# Results for crystals of space group P2_1/c: volume per atom, formation energy and net spin moment per atom

Here we turn to 10 crystals of space group P2_1/c. Their volume per atom, formation energy and net spin moment per atom, as listed in the table, come from calculations with PBE+U performed in VASP. As for the mean atomic mass, it follows from the formula alone and is not a product of the calculations.

```
crystal      volume per atom (Å³)  formation energy (eV/atom)  net moment per atom (μB)  mean atomic mass (u)
Mn3CuO2F6                   12.12                      −2.353                     1.144                  31.2
Eu2Cr2MoSi4                 17.41                      −0.198                     1.113                  68.5
Mg3MnSi2O8                  10.99                      −3.063                     0.357                  22.3
LiCr3O2F6                   10.98                      −2.875                     0.250                  25.7
Li2VAgF6                    12.47                      −2.812                     0.200                  28.7
Gd2CuO4                     13.33                      −3.014                     0.001                  63.1
K4Ni2O5                     16.81                      −1.322                     0.000                  32.2
Fe3Si2O8                    11.37                      −2.370                     0.000                  27.1
Cs4Rb2V2O7                  24.13                      −2.066                     0.000                  61.1
Sc2Fe4O9                    12.00                      −2.310                     0.000                  30.5
```

The crystals Mn3CuO2F6 and Sc2Fe4O9 have nearly the same formation energy (−2.353 eV/atom and −2.310 eV/atom), yet they differ clearly in net spin moment per atom, with 1.144 μB and 0.000 μB. The formation energy gives little indication of the net spin moment per atom here.